**Computed band gap and minimum optical phonon frequency for crystals of space group P4mm that contain oxygen**

Listed here are 19 crystals of space group P4mm that contain oxygen together with their band gap and minimum optical phonon frequency. All values were obtained from PBE calculations carried out in the unnamed plane-wave code.

```
crystal     band gap (eV)  min. optical phonon at Γ (cm⁻¹)
ZrTi2Pb3O9          1.891                            28.34
ReMoO6              0.000                            57.03
InBiO2              0.329                            86.08
Ti2SnPb3O9          1.169                            25.01
HfTiPb2O6           2.510                            44.26
HfTi2Sn3O9          0.971                           −41.51
AlCuO2              0.000                          −311.74
CoSbO3              0.000                          −183.65
MoTeO6              0.170                          −106.98
HfTi2Pb3O9          1.821                            28.00
SrZr2PbO6           3.027                           −70.13
MgCd2SnO4           0.249                          −174.77
Ba3HfTi2O9          1.827                          −266.73
Ba2HfTiO6           2.487                            83.78
YCoO3               0.000                            46.79
HfTi2Ge3O9          1.516                          −150.44
Ba2SrTi3O9          1.857                          −104.06
AuSbO2              0.000                            52.51
CuBiO2              0.000                           108.44
```

For the series HfTi2Ge3O9 1.516 eV, HfTi2Sn3O9 0.971 eV, HfTi2Pb3O9 1.821 eV, whose members differ only in one element taken from successive periods of the same group, the band gap changes irregularly from step to step. The band gap and the minimum optical phonon frequency of these crystals show no evident connection. Measured band gaps are usually larger than those obtained with PBE. In the table of phonon frequencies, a negative value denotes an imaginary frequency, which indicates that the structure is not stable in this form.